# A table of mean nearest-neighbour distance and transverse speed of sound for crystals of three elements

For this table we took 10 crystals of three elements and ran revPBE calculations in GPAW to get their mean nearest-neighbour distance and transverse speed of sound.

```
crystal,mean nearest-neighbour distance (Å),transverse speed of sound (km/s)
YPtBi (half-Heusler),2.934,1.94
InAlSb2 (P-4m2),2.763,2.24
YNiBi (half-Heusler),2.826,2.35
LiZnAs (half-Heusler),2.611,2.93
GaAlAs2 (P3m1),2.503,3.01
Mg4GeSn (P4/mmm),2.861,3.06
LiZnP (half-Heusler),2.515,3.72
GaAlP2 (P3m1),2.403,3.89
GaBP2 (P3m1),2.107,4.53
GaAlN2 (P-4m2),1.941,4.85
```

The highest transverse speed of sound in the table belonged to GaAlN2 (4.85 km/s), and the lowest transverse speed of sound belonged to YPtBi (1.94 km/s). As a tendency rather than a strict rule, the crystals with the larger mean nearest-neighbour distances had the lower transverse speeds of sound. Take Mg4GeSn and InAlSb2. Mg4GeSn had a larger mean nearest-neighbour distance (2.861 Å vs. 2.763 Å) but a higher transverse speed of sound (3.06 km/s vs. 2.24 km/s), which went against the trend.